# Degree of spin polarisation near the Fermi level and net spin moment per atom of crystals of two elements

For 9 crystals of two elements I calculated the degree of spin polarisation near the Fermi level and net spin moment per atom with PBEsol, using FLEUR, and collected the results below.

```
crystal    structure  degree of spin polarisation (%)  net moment per atom (μB)
VO2           rutile                             82.7                      0.33
Co2Ir          P-3m1                             18.0                      1.06
Li2Ce    cubic Laves                             63.5                      0.60
CoNi          P4/nmm                             74.5                      1.11
CoRh              Pm                             11.3                      0.97
Co3Ni       P6_3/mmc                             51.5                      1.37
Co5Pd         P4/mmm                             72.3                      1.43
Co3As          Pm-3n                             74.8                      1.03
CoSn       CsCl type                             62.0                      0.31
```

The largest net spin moment per atom belongs to Co5Pd (1.43 μB), the smallest to CoSn (0.31 μB). I don't see any clear relation between net spin moment per atom and degree of spin polarisation near the Fermi level in this table.